### Crystals of space group P6_3/mmc: density, formation energy and volume per atom

This brief covers 9 crystals of space group P6_3/mmc. For each, it gives density, formation energy and volume per atom. The values come from r2SCAN calculations run in VASP 6.6.1.

| crystal | density (g/cm³) | formation energy (eV/atom) | volume per atom (Å³) |
|---|---|---|---|
| Zr3CN2 | 6.994 | −1.59 | 12.41 |
| Mg2Sc | 2.187 | 0.03 | 23.68 |
| Zr2AlC | 5.287 | −0.78 | 17.39 |
| ThPt3 | 17.982 | −1.15 | 18.87 |
| Sc3Al | 3.089 | −0.30 | 21.75 |
| CsVBr3 | 4.303 | −1.75 | 32.69 |
| Mg3ZnAg2 | 5.189 | 0.07 | 18.88 |
| CuSe | 5.947 | −0.19 | 19.90 |
| KSnP | 3.307 | −0.12 | 31.60 |

For volume per atom, CsVBr3 leads with 32.69 Å³. Zr3CN2 comes last with 12.41 Å³. The density and the volume per atom tend to move in opposite directions. Crystals with a higher density mostly have a smaller volume per atom. CsVBr3 goes against this trend. Its density is higher than that of Mg2Sc, 4.303 g/cm³ against 2.187 g/cm³. Yet its volume per atom is larger, 32.69 Å³ against 23.68 Å³. CsVBr3 is the denser crystal. Its volume per atom is larger than that of Mg2Sc. The cause is atomic mass. CsVBr3 averages 84.71 u per atom, Mg2Sc only 31.19 u. Density follows from mean atomic mass over volume per atom.